We have now completed PET-MAD-S 1.6 calculations in UPET for 12 crystals with the hcp structure, and the table below gives the resulting density, mean nearest-neighbour distance and lattice parameter c for each of them.

```
crystal  density (g/cm³)  mean nearest-neighbour distance (Å)  c (Å)
Re                  21.0                               2.7432   4.47
Hf                  13.2                               3.1405   5.08
Bi                  11.1                               3.5034   5.88
Mo                   9.9                               2.7321   4.96
Fe                   9.4                               2.3820   3.85
Sn                   7.3                               3.3448   5.59
Zn                   7.2                               2.5575   5.33
La                   6.3                               3.6157   5.69
V                    6.2                               2.5840   4.73
Y                    4.4                               3.5704   5.74
Sc                   3.0                               3.2736   5.31
Na                   1.0                               3.7651   6.16
```

Among these crystals, Na has the largest mean nearest-neighbour distance, at 3.7651 Å, while Fe has the smallest, at 2.3820 Å. The table suggests that a larger mean nearest-neighbour distance goes, more often than not, with a larger lattice parameter c. Against this trend, Re combines a larger mean nearest-neighbour distance than Zn (2.7432 Å versus 2.5575 Å) with a lattice parameter c that is smaller (4.47 Å versus 5.33 Å).